### Table of crystals of space group Pm that contain arsenic with lattice parameter a and lattice parameter b

What follows is a table of 6 crystals of space group Pm that contain arsenic. The lattice parameter a and lattice parameter b in it were calculated at the SCAN level with VASP.

| crystal | a (Å) | b (Å) |
|---|---|---|
| Ga2In2AsN3 | 5.79 | 3.552 |
| GaIn3As3N | 6.65 | 3.998 |
| AlGaIn2As2P2 | 6.67 | 4.050 |
| Al4SbAs2P | 7.04 | 4.060 |
| GaIn3As3P | 6.88 | 4.192 |
| GaIn3SbAs3 | 7.08 | 4.287 |

In this set, GaIn3SbAs3 has the largest lattice parameter a, 7.08 Å, and Ga2In2AsN3 the smallest, 5.79 Å. Lattice parameter a and lattice parameter b broadly move in the same direction in this set: a larger lattice parameter a tends to come with a larger lattice parameter b. For Al4SbAs2P and GaIn3As3P, the lattice parameter a is 7.04 Å and 6.88 Å, and the lattice parameter b is 4.060 Å and 4.192 Å. Here the crystal with the larger lattice parameter a has the smaller lattice parameter b, against the tendency.